The table lists the band gap, volume per atom and density of 10 crystals of space group I-4m2, calculated with r2SCAN+D3(BJ)-ATM in the unnamed code. The mean atomic mass is not a computed result. It follows from the chemical formula.

```
crystal,band gap (eV),mean atomic mass (u),volume per atom (Å³),density (g/cm³)
Ga3Sb2As,0.37,87.94,26.41,5.5
Ga3Sb2P,0.51,80.61,25.45,5.3
AlGa5In2As8,0.77,75.29,23.86,5.2
In2CuAsS2,0.00,72.04,23.27,5.1
Ga3As2N,0.00,62.17,18.18,5.7
LaTaGe2O8,3.59,49.43,12.60,6.5
Hf2SiGeO8,5.72,48.81,11.15,7.3
LaTaSi2O8,3.44,42.00,11.74,5.9
Zr2SiGeO8,5.26,34.26,11.32,5.0
Ti2SiGeO8,3.12,27.04,10.02,4.5
```

A larger volume per atom generally goes with a higher mean atomic mass. LaTaSi2O8 and Hf2SiGeO8 depart from this. LaTaSi2O8 has the larger volume per atom (11.74 Å³ against 11.15 Å³), yet its mean atomic mass is lower (42.00 u against 48.81 u). The 5 crystals that contain oxygen have a mean volume per atom of 11.37 Å³, against 23.43 Å³ for the others. Replacing one element by the next member of its group does not shift the volume per atom consistently: Ti2SiGeO8 10.02 Å³, Zr2SiGeO8 11.32 Å³, Hf2SiGeO8 11.15 Å³.